**Barium vacancies in crystals that contain oxygen: defect formation energy and outward shift of the neighbours**

The table below lists the defect formation energy and outward shift of the neighbours of 13 barium vacancies in crystals that contain oxygen. All values were calculated with r2SCAN in the unnamed code.

| crystal | crystal structure | defect | defect formation energy (eV) | mean outward shift of neighbours (Å) |
|---|---|---|---|---|
| Ba3Ti2TaO9 | P-3m1 | Ba vacancy (site 1 of 2), cell of 29 atoms | 4.20 | 0.03 |
| Ba2ScPbO6 | Fm-3m | Ba vacancy, cell of 29 atoms | 10.38 | 0.10 |
| Ba2ZrNbO6 | P4/mmm | Ba vacancy, cell of 29 atoms | 3.02 | 0.08 |
| Ba2ZrTiO6 | Fm-3m | Ba vacancy, cell of 39 atoms | 9.69 | 0.07 |
| Ba6NO3F2 | C2/m | Ba vacancy (site 2 of 2), cell of 35 atoms | 0.72 | 0.28 |
| BaAl2B2O7 | R32 | Ba vacancy, cell of 47 atoms | 11.21 | 0.13 |
| Ba2TaAlO6 | P4/mmm | Ba vacancy, cell of 39 atoms | 8.93 | 0.03 |
| Ba2CuO2F | R-3m | Ba vacancy, cell of 41 atoms | 6.51 | 0.31 |
| Ba2SrTi3O9 | Pm | Ba vacancy (site 1 of 2), cell of 29 atoms | 9.70 | 0.02 |
| Ba2CuHgO4 | P4/mmm | Ba vacancy, cell of 31 atoms | 7.34 | 0.17 |
| BaAg2O2 | I4_1/amd | Ba vacancy, cell of 29 atoms | 6.85 | 0.48 |
| Ba3ZrSn2O9 | P-3m1 | Ba vacancy (site 2 of 2), cell of 44 atoms | 9.82 | 0.10 |
| Ba2TiNbO6 | P4/mmm | Ba vacancy, cell of 29 atoms | 4.11 | 0.05 |

The defect formation energy and the outward shift of the neighbours appear to vary independently of each other within this set. The 4 crystals that contain titanium have a mean outward shift of the neighbours of 0.04 Å. For the others, the mean is 0.19 Å. The outward shift of the neighbours ranges from 0.02 Å for the Ba vacancy in Ba2SrTi3O9 to 0.48 Å for the Ba vacancy in BaAg2O2.

All defects are taken as neutral. The energies are given for atoms exchanged with the pure elements.